## The change in volume per atom and density of states near the Fermi level of point defects in crystals that contain scandium compared

Consider the 9 point defects in crystals that contain scandium in the table below, whose change in volume per atom and density of states near the Fermi level have been obtained from PBEsol calculations run in VASP 6.6.1.

| crystal | crystal structure | defect | change in volume (%) | DOS within 0.4 eV of the Fermi level (states/eV per atom) |
|---|---|---|---|---|
| ThSc3As4 | Pm-3m | 12.5% Sn | 2.059 | 0.313 |
| ScZr2CN2 | P3m1 | 12.5% Nb | -1.296 | 0.227 |
| NaScI2N2 | P4/mbm | 25% S | -5.902 | 0.393 |
| ScAgGe | P-62m | Si-doped, cell of 27 atoms | -0.352 | 0.246 |
| ScMnO3 | P6_3cm | Zr-doped, cell of 30 atoms | 1.212 | 0.220 |
| Sc5Pb3 | P6_3/mcm | Bi-doped, cell of 32 atoms | -0.010 | 0.793 |
| ScCd3 | P6_3/mmc | Mn-doped, cell of 24 atoms | -1.329 | 0.566 |
| ScTiN2 | P3m1 | 16.7% S | 8.840 | 0.318 |
| ScNi | P4/mmm | 6.25% Pt, +3% biaxial strain in the (001) plane | 0.429 | 0.718 |

Of all the crystals in the table, Bi-doped Sc5Pb3 has the highest density of states near the Fermi level, 0.793 states/eV per atom, and Zr-doped ScMnO3 the lowest, 0.220 states/eV per atom. In this set of crystals, knowing the change in volume per atom tells us little about the density of states near the Fermi level.